## Computed lattice parameter b, minimum optical phonon frequency and longitudinal speed of sound across crystals of space group P2_1

For 6 crystals of space group P2_1, the lattice parameter b, minimum optical phonon frequency and longitudinal speed of sound shown below come from calculations with r2SCAN, run in the unnamed code.

| crystal | b (Å) | min. optical phonon at Γ (cm⁻¹) | longitudinal speed of sound (km/s) |
|---|---|---|---|
| NiRuSi2 | 4.61 | 144 | 7.1 |
| Ru2SiGe | 4.78 | 139 | 6.0 |
| Co2SiGe | 4.48 | 122 | 6.6 |
| ZrSiN2O | 5.04 | 119 | 6.1 |
| HfSiN2O | 5.06 | 113 | 5.2 |
| YNbO4 | 5.19 | 100 | 6.6 |

Looking at minimum optical phonon frequency alone, NiRuSi2 leads with 144 cm⁻¹, and YNbO4 trails with 100 cm⁻¹. Where the minimum optical phonon frequency is higher, the lattice parameter b is mostly smaller. NiRuSi2 and Co2SiGe go against this tendency. NiRuSi2 has the higher minimum optical phonon frequency (144 cm⁻¹ against 122 cm⁻¹), yet its lattice parameter b is larger than that of Co2SiGe: 4.61 Å compared with 4.48 Å. Among the 3 crystals that contain oxygen, the mean minimum optical phonon frequency is 111 cm⁻¹. For all the others it is 135 cm⁻¹.